Calculated values of elastic constant C11 and lattice parameter a for 11 crystals of space group P3m1 follow. Method: LDA. Program: GPAW 26.7.0.

```
crystal    C11 (GPa)  a (Å)
MgCdTe2         59.9  4.509
Al2InSb3        91.2  4.389
Zn2CdTe3        84.7  4.314
In3AsP2        119.0  4.158
Al2InAs3       123.0  4.074
ZnHgSeS         86.2  3.964
AlGa2P3        169.3  3.845
ZrPI           101.1  3.779
HfSeS          139.1  3.614
Si2GeSnC2      203.1  3.462
InBPN          266.7  3.307
```

The lattice parameter a mostly falls as the elastic constant C11 rises, being smaller in crystals whose elastic constant C11 is higher. Against this, In3AsP2 has a higher elastic constant C11 than ZnHgSeS (119.0 GPa against 86.2 GPa) but a larger lattice parameter a (4.158 Å against 3.964 Å). Another exception concerns Al2InAs3, whose elastic constant C11 of 123.0 GPa is higher than the 101.1 GPa of ZrPI, but whose lattice parameter a of 4.074 Å is larger than the 3.779 Å of ZrPI. The elastic constant C11 ranges from 59.9 GPa for MgCdTe2 to 266.7 GPa for InBPN. Some of these crystals exist only on paper, and calculations of this kind do not show whether all of them can be made.